Below are the density of states near the Fermi level and Fermi velocity of 11 crystals that contain nickel. We calculated them with PBE, using VASP. The geometries come from an earlier relaxation with PBEsol. The mean atomic mass is not a calculated result. It follows directly from the formula.

```
crystal  structure  DOS within 0.2 eV of the Fermi level (states/eV per atom)  mean Fermi velocity (×10⁵ m/s)  mean atomic mass (u)
CoNi2Ru      F-43m                                                      1.497                           1.729                  69.3
NiPt2    CdI2 type                                                      1.452                           3.488                 149.6
Ni3Au         R-3m                                                      1.426                           2.383                  93.3
CoNi2Cu       P2/m                                                      1.287                           2.408                  60.0
MnNiPd2       Pmm2                                                      1.149                           2.299                  81.6
FeCo2Ni       Pmmm                                                      1.104                           2.581                  58.1
NiW           R-3m                                                      1.082                           4.273                 121.3
NiCu          R-3m                                                      0.841                           3.513                  61.1
NiPtTe2        R3m                                                      0.528                           6.744                 127.2
Al2NiRu     P4/mmm                                                      0.353                           5.315                  53.4
Al2NiCu     P4/mmm                                                      0.224                           8.809                  44.1
```

The density of states near the Fermi level ranges from 0.224 states/eV per atom for Al2NiCu to 1.497 states/eV per atom for CoNi2Ru. On the whole, a crystal with a higher Fermi velocity has a lower density of states near the Fermi level. This is a tendency, not a law. Compare NiPt2 and MnNiPd2. NiPt2 has the higher Fermi velocity, 3.488 ×10⁵ m/s against 2.299 ×10⁵ m/s. But its density of states near the Fermi level, 1.452 states/eV per atom, is higher than the 1.149 states/eV per atom of MnNiPd2. With 3.488 ×10⁵ m/s and 3.513 ×10⁵ m/s, NiPt2 and NiCu are nearly level in Fermi velocity. In density of states near the Fermi level they differ clearly: 1.452 states/eV per atom against 0.841 states/eV per atom. Split the table in two. The 3 crystals that contain cobalt have a mean density of states near the Fermi level of 1.296 states/eV per atom. The others have a mean of 0.882 states/eV per atom.